Calculated distance to the site's neighbours and substitution energy for point defects in crystals that contain indium

This memo reports distance to the site's neighbours and substitution energy for 8 point defects in crystals that contain indium. All values come from LDA calculations in GPAW.

```
crystal     crystal structure                                                                defect  mean distance to neighbours (Å)  substitution energy (eV)
InMo3Se3               P6_3/m                                            Bi-doped, cell of 28 atoms                           3.2969                       1.5
AlIn5As6                 P3m1                                            Cd-doped, cell of 36 atoms                           2.5667                       0.7
AlInAsP                   R3m                                            Se-doped, cell of 28 atoms                           2.5935                       0.4
AlGaIn4As6               P3m1                                            Si-doped, cell of 36 atoms                           2.3913                       0.8
AlIn2AsP2                P3m1                                            Si-doped, cell of 24 atoms                           2.5150                       1.3
GaInSbAs                  R3m  Sn-doped, +1.5% biaxial strain in the (0001) plane, cell of 28 atoms                           2.6795                       0.4
Al3InC3                 P-6m2                                            Pb-doped, cell of 28 atoms                           2.1380                       0.6
Li5InTl                   R3m                                            Sn-doped, cell of 28 atoms                           2.9704                      -0.6
```

Bi-doped InMo3Se3 has the largest distance to the site's neighbours in the table, at 3.2969 Å, and Pb-doped Al3InC3 the smallest, at 2.1380 Å. In this set the distance to the site's neighbours does not follow the substitution energy in any clear way. Averaged over the 5 crystals that contain aluminium, the distance to the site's neighbours is 2.4409 Å. The other crystals average 2.9823 Å. The defects carry no charge. Their energies assume that atoms are exchanged with the pure elements.